Crystals of space group P-3m1, calculated formation energy and mean nearest-neighbour distance

The table lists the formation energy and mean nearest-neighbour distance of 14 crystals of space group P-3m1, calculated with PBE in Quantum ESPRESSO.

| crystal | formation energy (eV/atom) | mean nearest-neighbour distance (Å) |
|---|---|---|
| ZnSn2Se3 | −0.3910 | 2.878 |
| ZnSn2S3 | −0.3968 | 2.765 |
| AgAuPd6Sn4 | −0.4014 | 2.762 |
| Nb4BTe2C | −0.4529 | 2.433 |
| MgScAu6 | −0.4904 | 2.935 |
| SrZn2Sb2 | −0.4934 | 2.855 |
| BaCd2P2 | −0.6261 | 2.803 |
| Al3RhRu2 | −0.8096 | 2.595 |
| Ti6CN5 | −1.6126 | 2.124 |
| Cs4TaBiCl12 | −1.6720 | 2.761 |
| Hf2CO | −1.6831 | 2.282 |
| Hf5TiN6 | −1.7181 | 2.243 |
| Lu2GaInO6 | −2.4240 | 2.141 |
| Na5LiF6 | −2.7238 | 2.299 |

Mean nearest-neighbour distance and formation energy mostly rise together: a larger mean nearest-neighbour distance usually means a higher formation energy. This does not hold for Na5LiF6 and Ti6CN5. The mean nearest-neighbour distance of Na5LiF6, 2.299 Å, exceeds the 2.124 Å of Ti6CN5, but the formation energy of Na5LiF6 is lower: −2.7238 eV/atom against −1.6126 eV/atom.